Calculations with LDA in PySCF gave the band gap, ionisation energy and electron affinity listed here for 9 films with (001) faces. Before these calculations, the crystal structures were relaxed with PBEsol.

| crystal | crystal structure | film | band gap (eV) | ionisation energy (eV) | electron affinity (eV) |
|---|---|---|---|---|---|
| EuPb2S3(001) | – | 9 Å, Pb at the surface | 0.3 | 3.97 | 3.67 |
| SnSe(001) | rock salt | 8.9 Å | 0.2 | 4.35 | 4.17 |
| PbSe(001) | rock salt | 15.3 Å | 0.6 | 4.68 | 4.13 |
| PbTe(001) | rock salt | 9.7 Å | 0.8 | 4.83 | 4.07 |
| RuP4(001) | P-1 | 18.6 Å | 0.4 | 5.33 | 4.95 |
| KTlCl2(001) | – | 12 Å, Tl at the surface | 2.9 | 5.58 | 2.67 |
| CsCl(001) | rock salt | 13.8 Å | 4.5 | 5.93 | 1.45 |
| KCl(001) | – | 12 Å, K at the surface | 4.9 | 6.45 | 1.59 |
| LiCl(001) | rock salt | 10.2 Å | 5.9 | 7.48 | 1.61 |

As a tendency, crystals with a larger band gap also showed a higher ionisation energy. One exception was EuPb2S3(001): its band gap was larger than that of SnSe(001) (0.3 eV against 0.2 eV), yet its ionisation energy was lower (3.97 eV against 4.35 eV). Averaged over the 4 crystals that contain chlorine, the band gap was 4.5 eV, compared with 0.5 eV for the others.